Density of states near the Fermi level and Fermi velocity of crystals that contain ruthenium from calculation

Calculations with LDA in Elk supply the density of states near the Fermi level and Fermi velocity of the 11 crystals that contain ruthenium gathered in the following table. The crystal structures had been relaxed with r2SCAN before these calculations. The mean atomic mass in the table is not a result of the calculations but follows from the formula.

```
crystal   structure  DOS within 0.2 eV of the Fermi level (states/eV per atom)  mean Fermi velocity (×10⁵ m/s)  mean atomic mass (u)
NbAlCuRu       Pmmm                                                        0.5                            5.05                    71
VRu       CsCl type                                                        1.7                            2.96                    76
NbRu           Cmmm                                                        1.1                            4.04                    97
TiRu      CsCl type                                                        0.3                            6.67                    74
RuPbAsP        P3m1                                                        0.6                            4.89                   104
NbAlRhRu       P4mm                                                        0.7                            3.96                    81
RuW            Cmmm                                                        0.5                            4.72                   142
TiRuCN          R3m                                                        0.6                            2.54                    44
RuMo      CsCl type                                                        2.3                            3.17                    99
Nb3Ru         Fm-3m                                                        0.6                            5.21                    95
TaRu           Cmmm                                                        0.9                            4.44                   141
```

Where the Fermi velocity is higher, the density of states near the Fermi level is usually lower. Against this tendency, NbRu has a higher Fermi velocity than TiRuCN (4.04 ×10⁵ m/s against 2.54 ×10⁵ m/s) but a higher density of states near the Fermi level (1.1 states/eV per atom against 0.6 states/eV per atom). Nb3Ru and RuW likewise run against the tendency, since Nb3Ru combines a higher Fermi velocity (5.21 ×10⁵ m/s versus 4.72 ×10⁵ m/s for RuW) with a density of states near the Fermi level of 0.6 states/eV per atom, which is higher than the 0.5 states/eV per atom found for RuW. Across the table, the Fermi velocity is highest for TiRu (6.67 ×10⁵ m/s) and lowest for TiRuCN (2.54 ×10⁵ m/s).